## Table of band gap and maximum atomic spin moment for crystals of two elements

This table gives calculated band gap and maximum atomic spin moment for 6 crystals of two elements. The method is PBE+U, and the calculations were done in GPAW. The structures were relaxed with a different method, PBE, before these calculations. The mean atomic mass comes from the formula alone, not from the calculations.

```
crystal  structure  mean atomic mass (u)  band gap (eV)  max. spin moment of an atom (μB)
NiO           R-3m                    37          3.221                             1.764
FeCl2       rutile                    42          3.126                             3.594
CoO           R-3m                    37          1.306                             2.590
Fe3O4        Fd-3m                    33          0.000                             3.985
Fe3N4        Fd-3m                    32          0.000                             3.211
MnO       wurtzite                    35          0.000                             4.510
```

The maximum atomic spin moment is largest for MnO, at 4.510 μB, and smallest for NiO, at 1.764 μB. The band gap mostly runs against the maximum atomic spin moment. A larger maximum atomic spin moment usually comes with a smaller band gap. Compare FeCl2 with CoO. With 3.594 μB against 2.590 μB, FeCl2 has the larger maximum atomic spin moment. Its band gap, however, is larger, at 3.126 eV against 1.306 eV.